The following table gives calculated densities of states near the Fermi level for 15 crystals that contain tellurium. The calculations used PBEsol and were carried out in CP2K 2026.2. The structures used here were first relaxed with rev-vdW-DF2. The tabulated values were then calculated on those fixed structures. Note for newcomers: the mean atomic mass column comes from the chemical formula, not from the calculations.

```
crystal    structure  mean atomic mass (u)  DOS within 0.2 eV of the Fermi level (states/eV per atom)
VReTe2Se2      P-6m2                   108                                                       0.59
Cr2TeBr2O       Pmm2                    68                                                       0.55
ZrWTeSe3        P3m1                   107                                                       0.34
TaPtTe4         P2/m                   148                                                       0.60
ReMoTe4        P-6m2                   132                                                       0.57
ReWTeSe3        P3m1                   122                                                       0.57
ReTe2       P6_3/mmc                   147                                                       0.80
NbReTe2S2      P-6m2                   100                                                       1.02
ReWTe2S2       P-6m2                   115                                                       0.33
ReTe2      CdI2 type                   147                                                       0.65
TaMoTe4        P-6m2                   131                                                       0.56
ZrReTe2S2      P-6m2                    99                                                       0.95
Ga2Ge2Te5      P-3m1                   103                                                       0.37
VWTe2Se2       P-6m2                   108                                                       0.30
GaSnBiTe4        R3m                   130                                                       0.37
```

The highest density of states near the Fermi level in the table belongs to NbReTe2S2, and the lowest density of states near the Fermi level belongs to VWTe2Se2. Knowing the mean atomic mass of a crystal in this set does not tell you much about its density of states near the Fermi level. Splitting the table by whether the crystals contain tungsten gives a mean density of states near the Fermi level of 0.39 states/eV per atom for those 4 crystals and 0.64 states/eV per atom for the rest.